### Crystals of space group Imma that contain molybdenum: formation energy and lattice parameter c

The table covers 8 crystals of space group Imma that contain molybdenum. Their formation energy and lattice parameter c were obtained from calculations with PET-MAD-S 1.6 in UPET 0.3.1.

```
crystal,formation energy (eV/atom),c (Å)
TiMoSe4,-0.831,10.1049
MoSnS4,-0.580,10.5307
MoGeS4,-0.513,10.2111
PtMoS4,-0.508,9.9792
PdMoS4,-0.437,9.8001
TiMo,-0.168,9.1488
NbMo,-0.084,9.2583
WMo,-0.007,8.9736
```

MoSnS4 has the largest lattice parameter c in the table (10.5307 Å), and WMo has the smallest lattice parameter c (8.9736 Å). Where the formation energy is higher, the lattice parameter c is usually smaller.

The trend does not hold for MoSnS4 compared with TiMoSe4. With a formation energy of -0.580 eV/atom against -0.831 eV/atom, MoSnS4 still has the larger lattice parameter c, 10.5307 Å against 10.1049 Å. Averaged over the 4 crystals that contain sulfur, the lattice parameter c is 10.1303 Å, against 9.3714 Å for the rest.